# Calculated volume per atom and density of crystals that contain tellurium

Calculations with PBE in the unnamed code gave the volume per atom and density of 12 crystals that contain tellurium, which the table reports. Unlike the other columns, the mean atomic mass comes directly from the formula.

| crystal | structure | volume per atom (Å³) | density (g/cm³) | mean atomic mass (u) |
|---|---|---|---|---|
| NbTe | CsCl type | 20.10 | 9 | 110 |
| Bi4Te3 | P-6m2 | 32.95 | 9 | 174 |
| ZrNbTe3 | P2_1/m | 26.36 | 7 | 113 |
| MoTe2 | P-1 | 27.77 | 7 | 117 |
| Cd3TeSe2 | P6_3mc | 31.86 | 5 | 104 |
| Be3CdTe4 | I-42m | 25.63 | 5 | 81 |
| BeTe | P4_12_12 | 22.73 | 5 | 68 |
| BiSbTe2S | P4/mmm | 41.82 | 5 | 124 |
| TeS2 | I4/mcm | 21.80 | 5 | 64 |
| Cd3Te2 | P-4m2 | 41.06 | 5 | 118 |
| Be3Te | P4/mmm | 13.85 | 5 | 39 |
| Be4Te | Im-3m | 17.18 | 3 | 33 |

The volume per atom is largest for BiSbTe2S, at 41.82 Å³, and smallest for Be3Te, at 13.85 Å³. Ordering the crystals by mean atomic mass shows that the volume per atom is generally larger where the mean atomic mass is higher. NbTe and Be3CdTe4 depart from this tendency. The mean atomic mass of NbTe is higher (110 u against 81 u), but its volume per atom is smaller (20.10 Å³ against 25.63 Å³). The comparison of ZrNbTe3 with Cd3TeSe2 gives a further exception. Although the mean atomic mass of ZrNbTe3 is higher (113 u against 104 u), its volume per atom is smaller than that of Cd3TeSe2 (26.36 Å³ against 31.86 Å³). MoTe2 and Cd3Te2 have nearly the same mean atomic mass (117 u and 118 u) but clearly different volumes per atom (27.77 Å³ and 41.06 Å³). Averaged over the 4 crystals that contain beryllium, the volume per atom is 19.85 Å³. For the remaining crystals it is 30.46 Å³.